**Volume per atom, density and band gap across crystals of space group Pmm2**

r2SCAN+D3(BJ)-ATM calculations in the unnamed plane-wave code gave the volume per atom, density and band gap listed here for 12 crystals of space group Pmm2.

| crystal | volume per atom (Å³) | density (g/cm³) | band gap (eV) |
|---|---|---|---|
| In4SbAsP2 | 28.27 | 5.27 | 0.21 |
| Zn4Te3S | 25.75 | 5.45 | 1.45 |
| Al2In2SbAsP2 | 25.38 | 4.43 | 1.15 |
| BeCdTeSe | 25.08 | 5.43 | 1.49 |
| ReW3S8 | 18.14 | 7.58 | 0.00 |
| ZnSn3O4 | 17.18 | 5.87 | 0.67 |
| Zn3Ag3Ge2 | 16.31 | 8.47 | 0.00 |
| TaWMo2As4 | 16.30 | 10.90 | 0.00 |
| TaWMo2P4 | 14.63 | 9.65 | 0.00 |
| CuIrMo2 | 14.13 | 13.15 | 0.00 |
| Ba2ZrTiO6 | 13.89 | 6.09 | 2.84 |
| TaWMo2N4 | 10.23 | 12.43 | 0.00 |

Crystals with a higher density mostly have a smaller volume per atom. Compare TaWMo2As4 and Ba2ZrTiO6: the density of TaWMo2As4 is higher (10.90 g/cm³ against 6.09 g/cm³), but its volume per atom is larger (16.30 Å³ against 13.89 Å³). Heavier atoms on average (107.0 u for TaWMo2As4, 51.0 u for Ba2ZrTiO6) explain why TaWMo2As4 is denser than Ba2ZrTiO6 even though each of its atoms takes up more room. With one element replaced by the next in its group, the density follows no single direction: TaWMo2N4 12.43 g/cm³, TaWMo2P4 9.65 g/cm³, TaWMo2As4 10.90 g/cm³. Of the crystals, 4 contain molybdenum. Their mean density is 11.53 g/cm³, against 6.07 g/cm³ for the others.